Crystals that contain gallium: calculated effective hole mass and band gap

The following values of effective hole mass and band gap for 7 crystals that contain gallium are calculated, not measured. The calculations used optB88-vdW as implemented in SIESTA 5.4.2. The crystal structures were relaxed beforehand with r2SCAN. The mean atomic mass given for each crystal follows from its formula alone.

| crystal | structure | mean atomic mass (u) | hole mass (mₑ) | band gap (eV) |
|---|---|---|---|---|
| GaAlSb2 | R3m | 85.1 | 0.071 | 0.375 |
| AlGaSbP | I-4m2 | 62.4 | 0.143 | 0.408 |
| GaB4As5 | Cm | 48.8 | 0.247 | 0.873 |
| Y6Sc4GaInN12 | C2/m | 44.4 | 0.424 | 0.486 |
| ZnAlGaS4 | I-4 | 41.5 | 0.540 | 3.077 |
| YScGaN3 | C2/m | 40.9 | 0.440 | 0.698 |
| GaAlP2 | R3m | 39.7 | 0.267 | 1.564 |

On the whole, the mean atomic mass tends to be lower where the effective hole mass is larger. ZnAlGaS4 does not follow this pattern: its effective hole mass is larger than that of GaAlP2 (0.540 mₑ against 0.267 mₑ), yet its mean atomic mass is higher (41.5 u against 39.7 u). The effective hole mass is largest for ZnAlGaS4, at 0.540 mₑ, and smallest for GaAlSb2, at 0.071 mₑ.